Using CP2K 2026.2, the density and volume per atom of 6 crystals of space group P6_3/mmc were calculated with LDA. The results are set out in the table below. Unlike the other columns, the mean atomic mass was not calculated but taken from the formula.

| crystal | density (g/cm³) | volume per atom (Å³) | mean atomic mass (u) |
|---|---|---|---|
| Ni3Sn | 10.15 | 12.054 | 73.70 |
| Ti2Al3C4 | 4.04 | 10.261 | 24.97 |
| AlTlS2 | 6.23 | 19.680 | 73.87 |
| SiSe2 | 5.29 | 19.468 | 62.01 |
| LaN | 6.09 | 20.843 | 76.46 |
| Ti3SiC2 | 4.72 | 11.464 | 32.62 |

Crystals with a higher mean atomic mass mostly have a larger volume per atom as well. The tendency has exceptions. One is Ni3Sn, which has a higher mean atomic mass than SiSe2 (73.70 u against 62.01 u) but a volume per atom of 12.054 Å³, smaller than the 19.468 Å³ of SiSe2. With a mean atomic mass of 73.70 u, Ni3Sn is very close to AlTlS2, at 73.87 u. The volume per atom is another matter: 12.054 Å³ for Ni3Sn, 19.680 Å³ for AlTlS2. LDA usually gives volumes slightly smaller than measured, and so densities that are slightly too high.